## Calculated ionisation energy, band gap and electron affinity of films that contain fluorine

This entry covers 8 films that contain fluorine. Their ionisation energy, band gap and electron affinity were calculated with PBE, using CP2K 2026.2. The crystal structures had been relaxed with PBEsol before these calculations.

```
crystal	crystal structure	film	ionisation energy (eV)	band gap (eV)	electron affinity (eV)
LuF3(10-10)	P-3m1	13.4 Å	8.9	6.882	2.018
SrBrF(100)	P4/nmm	4.2 Å	7.3	4.891	2.397
SnF2(001)	P4_12_12	10.3 Å	5.5	2.926	2.542
CsRbTiF6(11-20)	P3m1	9.1 Å	7.9	4.428	3.429
AlF3(10-10)	R-3c	7.1 Å	9.8	6.036	3.779
MgCoF4(010)	Cmmm	6.6 Å	5.6	0.810	4.799
GaF3(10-10)	R-3c	7.2 Å	9.6	3.686	5.873
Si2Ge2F(010)	–	13 Å, H-capped, F at the surface	6.9	0.373	6.494
```

The band gap is largest for LuF3(10-10), with 6.882 eV. It is smallest for Si2Ge2F(010), with 0.373 eV. In this table, the band gap tends to be smaller where the electron affinity is larger. AlF3(10-10) has a larger electron affinity than SnF2(001), at 3.779 eV against 2.542 eV. Yet its band gap is larger, at 6.036 eV against 2.926 eV.